Crystals that contain indium, longitudinal speed of sound, shear modulus and density

For each of 11 crystals that contain indium, the longitudinal speed of sound, shear modulus and density were calculated with PBE, using the unnamed plane-wave code, and are entered in the table.

```
crystal      structure  longitudinal speed of sound (km/s)  shear modulus (GPa)  density (g/cm³)
ScInN2           Fd-3m                                7.01                99.90            6.360
AlInO3             R32                                7.18                83.65            5.784
Al2InCuO4        P-6m2                                6.94                83.24            5.492
In3BN4          Cmc2_1                                5.86                64.83            6.717
GaInO3            C2/m                                5.83                55.02            6.014
AlInP2              Cm                                5.81                38.40            3.610
GaInAs2           Amm2                                4.25                30.83            5.228
InAs       zinc blende                                3.91                24.62            5.322
In2SbAs            R3m                                3.60                21.08            5.362
InSb          wurtzite                                3.38                18.69            5.377
InSb              Cmcm                                2.98                17.86            6.694
```

In crystals whose shear modulus is higher, the longitudinal speed of sound is mostly higher. ScInN2 goes against this: its shear modulus is higher than that of AlInO3 (99.90 GPa against 83.65 GPa), yet its longitudinal speed of sound of 7.01 km/s is lower than the 7.18 km/s of AlInO3. For the 3 entries that contain antimony, the mean shear modulus comes to 19.21 GPa, against 60.06 GPa for the others.